## Computed Debye temperature and Poisson's ratio across crystals of space group R3m

Here we compare Debye temperature and Poisson's ratio for 9 crystals of space group R3m. The values come from calculations with PBE, run in the unnamed code.

| crystal | elastic Debye temperature (K) | Poisson's ratio |
|---|---|---|
| YSc3GaN5 | 648 | 0.270 |
| Ga2AsP | 370 | 0.226 |
| CuAg3SO | 82 | 0.478 |
| YSc3AlN5 | 769 | 0.228 |
| Bi5Sb3 | 141 | 0.280 |
| AlBSb2 | 330 | 0.232 |
| YSc3InN5 | 662 | 0.232 |
| In2SbAs | 205 | 0.282 |
| AlInBiP | 227 | 0.279 |

Compare the two ends. CuAg3SO shows the highest Poisson's ratio, 0.478. Ga2AsP shows the lowest Poisson's ratio, 0.226. As a rule, a higher Poisson's ratio goes with a lower Debye temperature. Some crystals may not follow it. One exception is YSc3InN5 compared with Ga2AsP. The Poisson's ratio of YSc3InN5 is higher (0.232 against 0.226). Its Debye temperature, 662 K, is still higher than the 370 K of Ga2AsP. Here is a group series: YSc3AlN5 0.228, YSc3GaN5 0.270, YSc3InN5 0.232. The Poisson's ratio is not monotonic along it. By Poisson's ratio, YSc3AlN5 and AlBSb2 are almost equal (0.228 and 0.232). By Debye temperature, they are not: 769 K against 330 K.